Results on bulk modulus, transverse speed of sound, mean nearest-neighbour distance and elastic constant C11 for elemental crystals

Calculations with PET-OMAD-S in UPET have now been completed for 13 elemental crystals, and the table presents the resulting bulk modulus, transverse speed of sound, mean nearest-neighbour distance and elastic constant C11.

```json
[
  {"crystal": "Li", "structure": "hcp", "bulk modulus (GPa)": 12.86, "transverse speed of sound (km/s)": 2.81, "mean nearest-neighbour distance (Å)": 3.05, "C11 (GPa)": 19},
  {"crystal": "Tl", "structure": "bcc", "bulk modulus (GPa)": 33.96, "transverse speed of sound (km/s)": 0.69, "mean nearest-neighbour distance (Å)": 3.33, "C11 (GPa)": 36},
  {"crystal": "Sn", "structure": "R-3", "bulk modulus (GPa)": 39.40, "transverse speed of sound (km/s)": 1.75, "mean nearest-neighbour distance (Å)": 2.86, "C11 (GPa)": 67},
  {"crystal": "As", "structure": "R-3m", "bulk modulus (GPa)": 52.89, "transverse speed of sound (km/s)": 2.46, "mean nearest-neighbour distance (Å)": 2.53, "C11 (GPa)": 121},
  {"crystal": "Sn", "structure": "P6/mmm", "bulk modulus (GPa)": 55.08, "transverse speed of sound (km/s)": 1.94, "mean nearest-neighbour distance (Å)": 3.01, "C11 (GPa)": 108},
  {"crystal": "Sb", "structure": "bcc", "bulk modulus (GPa)": 68.48, "transverse speed of sound (km/s)": 1.40, "mean nearest-neighbour distance (Å)": 3.23, "C11 (GPa)": 86},
  {"crystal": "Al", "structure": "hcp", "bulk modulus (GPa)": 78.08, "transverse speed of sound (km/s)": 2.67, "mean nearest-neighbour distance (Å)": 2.82, "C11 (GPa)": 120},
  {"crystal": "Si", "structure": "Pm-3m", "bulk modulus (GPa)": 99.29, "transverse speed of sound (km/s)": 3.65, "mean nearest-neighbour distance (Å)": 2.51, "C11 (GPa)": 241},
  {"crystal": "Ti", "structure": "P6/mmm", "bulk modulus (GPa)": 101.91, "transverse speed of sound (km/s)": 3.27, "mean nearest-neighbour distance (Å)": 2.67, "C11 (GPa)": 192},
  {"crystal": "Ti", "structure": "hcp", "bulk modulus (GPa)": 108.76, "transverse speed of sound (km/s)": 3.17, "mean nearest-neighbour distance (Å)": 2.84, "C11 (GPa)": 175},
  {"crystal": "W", "structure": "bcc", "bulk modulus (GPa)": 294.72, "transverse speed of sound (km/s)": 2.47, "mean nearest-neighbour distance (Å)": 2.73, "C11 (GPa)": 439},
  {"crystal": "Rh", "structure": "hcp", "bulk modulus (GPa)": 300.09, "transverse speed of sound (km/s)": 3.24, "mean nearest-neighbour distance (Å)": 2.66, "C11 (GPa)": 514},
  {"crystal": "C", "structure": "P6_3/mmc", "bulk modulus (GPa)": 429.11, "transverse speed of sound (km/s)": 11.79, "mean nearest-neighbour distance (Å)": 1.54, "C11 (GPa)": 1122}
]
```

Among all entries, the transverse speed of sound is highest for C, with 11.79 km/s, and lowest for Tl, with 0.69 km/s. Where the mean nearest-neighbour distance is larger, the transverse speed of sound is usually lower. Ti (hcp) and As form an exception: the larger mean nearest-neighbour distance belongs to Ti (hcp) (2.84 Å, compared with 2.53 Å), whereas its transverse speed of sound (3.17 km/s) is higher than that of As (2.46 km/s). Likewise, Li has a larger mean nearest-neighbour distance than Sn (R-3) (3.05 Å and 2.86 Å, respectively), while the transverse speed of sound of Li, 2.81 km/s, is higher than the value of 1.75 km/s found for Sn (R-3).